**Calculated change in volume per atom and distance to the site's neighbours of scandium-doped crystals**

The table below lists the change in volume per atom and distance to the site's neighbours of 17 scandium-doped crystals, as calculated with PBEsol in the unnamed code.

| crystal | crystal structure | defect | change in volume (%) | mean distance to neighbours (Å) |
|---|---|---|---|---|
| TiO2 | I4_1/amd | Sc-doped, cell of 30 atoms | 1.717 | 2.06 |
| Sr3Ti2O7 | I4/mmm | Sc-doped, cell of 48 atoms | 1.468 | 2.04 |
| AuSn | NiAs type | Sc-doped, cell of 32 atoms | 0.825 | 2.91 |
| TaP | I4_1md | Sc-doped, cell of 36 atoms | 0.565 | 2.55 |
| TaCo3 | Cu3Au type | Sc-doped, cell of 32 atoms | 0.282 | 2.57 |
| Hf5GaSn3 | P6_3/mcm | Sc-doped, cell of 36 atoms | 0.179 | 2.98 |
| CdS | rock salt | Sc-doped, cell of 32 atoms | 0.138 | 2.62 |
| ZrHf2C2 | R-3m | Sc-doped, cell of 35 atoms | 0.020 | 2.37 |
| ZrHf3O8 | Pmm2 | Sc-doped, cell of 24 atoms | −0.132 | 2.09 |
| Zr2AlRh4Pb | R-3m | Sc-doped, cell of 32 atoms | −0.516 | 2.72 |
| Ti3PbO8 | Cmmm | Sc-doped, cell of 48 atoms | −0.890 | 2.09 |
| SrTiO3 | cubic perovskite | Sc-doped, cell of 40 atoms | −0.997 | 2.65 |
| PbS | rock salt | Sc-doped, cell of 54 atoms | −1.125 | 2.65 |
| CaCdGeP2 | P6_3mc | Sc-doped, cell of 40 atoms | −1.334 | 2.80 |
| PbTe | rock salt | Sc-doped, cell of 32 atoms | −1.384 | 3.00 |
| KLaHf2O6 | I-42m | Sc-doped, cell of 40 atoms | −1.536 | 2.06 |
| Ba2LaNbO6 | C2/m | Sc-doped, cell of 40 atoms | −2.522 | 2.16 |

Of the crystals listed, Sc-doped PbTe has the largest distance to the site's neighbours (3.00 Å), while Sc-doped Sr3Ti2O7 has the smallest distance to the site's neighbours (2.04 Å). No clear relation between the change in volume per atom and the distance to the site's neighbours can be seen in this table.